This table lists the substitution energy and maximum atomic spin moment of 6 molybdenum-doped crystals. All values were calculated with PBEsol in the unnamed plane-wave code.

```
crystal	crystal structure	defect	substitution energy (eV)	max. spin moment of an atom (μB)
Si	diamond	Mo-doped, cell of 54 atoms	3.246	1.06
FeCo	CsCl type	Mo-doped, cell of 32 atoms	1.105	2.77
InSb	zinc blende	Mo-doped, cell of 32 atoms	3.040	0.64
TiO2	rutile	Mo-doped, cell of 48 atoms	4.018	0.68
WSi2	I4/mmm	Mo-doped, cell of 27 atoms	3.735	0.21
Au	fcc	Mo-doped, cell of 27 atoms	1.591	2.00
```

The substitution energy and the maximum atomic spin moment mostly move in opposite directions here. Where the substitution energy is higher, the maximum atomic spin moment is usually smaller. The tendency does not always hold. For Mo-doped Si the substitution energy is 3.246 eV, for Mo-doped InSb it is 3.040 eV. The maximum atomic spin moment of Mo-doped Si is 1.06 μB, which is larger than the 0.64 μB of Mo-doped InSb. Mo-doped TiO2 has the highest substitution energy in the table, at 4.018 eV. Mo-doped FeCo has the lowest substitution energy, at 1.105 eV.